Crystals that contain tantalum: transverse speed of sound, Poisson's ratio and formation energy

None of the values in this table are measured. The transverse speed of sound, Poisson's ratio and formation energy of these 12 crystals that contain tantalum come from r2SCAN calculations carried out in VASP.

| crystal | structure | transverse speed of sound (km/s) | Poisson's ratio | formation energy (eV/atom) |
|---|---|---|---|---|
| Ta3AgPtW3 | Pmmm | 2.10 | 0.3618 | 0.0722 |
| TaPd | R-3m | 2.11 | 0.3585 | -0.1088 |
| Ta2Co | I4/mcm | 2.30 | 0.3466 | -0.1842 |
| TaN | wurtzite | 2.51 | 0.3644 | -0.9286 |
| HfTaSi2 | P4/mmm | 2.62 | 0.3015 | -0.3066 |
| MgTa2O6 | C2/m | 2.69 | 0.3156 | -3.0768 |
| TaNbIn2O8 | P2 | 3.17 | 0.3278 | -2.6072 |
| TaIr3 | Cu3Au type | 3.26 | 0.2372 | -0.7470 |
| Ta2WB6 | R-3m | 3.86 | 0.2501 | -0.4515 |
| TaSi2 | P6_422 | 4.14 | 0.1856 | -0.4479 |
| Ta2VN3 | R32 | 4.47 | 0.2158 | -1.3448 |
| ZrTaC2 | P-3m1 | 4.49 | 0.2064 | -0.9038 |

In most cases, going to a crystal with a higher Poisson's ratio brings a lower transverse speed of sound. A counterexample is TaN, which has a higher Poisson's ratio than TaPd (0.3644 against 0.3585) and still a transverse speed of sound that is higher (2.51 km/s against 2.11 km/s). TaNbIn2O8 and HfTaSi2 likewise do not follow the tendency. With 0.3278, TaNbIn2O8 has the higher Poisson's ratio (compared with 0.3015 for HfTaSi2), but the transverse speed of sound of TaNbIn2O8 is higher, 3.17 km/s as opposed to 2.62 km/s.